### Data set: crystals of space group Cc that contain tellurium and their lattice parameter c and formation energy

We consider 6 crystals of space group Cc that contain tellurium. For each of them, lattice parameter c and formation energy were calculated with MACE-MPA-0, using MACE.

```
crystal,c (Å),formation energy (eV/atom)
GeTe4C,6.3068,0.451
GaCuTeSe,7.1800,-0.395
GaInTe3,8.1426,-0.344
InSbTe3,8.2403,-0.165
Ca2MgTe3,8.4042,-1.236
Li2HgSiTeSe3,8.6744,-0.659
```

The largest lattice parameter c in the table belongs to Li2HgSiTeSe3, at 8.6744 Å. The smallest belongs to GeTe4C, at 6.3068 Å. Compare any two crystals in the table. In most cases, the one with the higher formation energy has the smaller lattice parameter c. An example against the trend is InSbTe3 compared with GaCuTeSe. With −0.165 eV/atom against −0.395 eV/atom, InSbTe3 has the higher formation energy. Its lattice parameter c, however, is larger: 8.2403 Å against 7.1800 Å.